This table holds calculated values of the lattice parameter c, mean nearest-neighbour distance and band gap for 9 crystals of space group C222 that contain oxygen, obtained with r2SCAN in VASP. The mean atomic mass in the table is not a result of the calculations but follows from the formula.

```
crystal,c (Å),mean nearest-neighbour distance (Å),mean atomic mass (u),band gap (eV)
HfVMo2O8,5.51,1.977,45.78,0.0
ScNb2VO8,5.54,1.989,34.14,0.0
HfTi2VO8,5.43,1.947,37.76,0.4
ZrTi3O8,5.43,1.946,30.23,2.7
Sc2TaNbO8,5.57,1.992,40.98,2.8
Ti2CO6,5.74,1.568,22.64,3.6
Zr2TiSnO8,5.57,2.009,39.75,3.6
Hf2GeO6,6.48,1.824,58.40,5.0
Zr2GeO6,6.56,1.844,39.01,5.0
```

Where the lattice parameter c is larger, the band gap is mostly larger too. An exception is ScNb2VO8: its lattice parameter c of 5.54 Å is larger than that of ZrTi3O8 (5.43 Å), while its band gap of 0.0 eV is smaller than that of ZrTi3O8 (2.7 eV).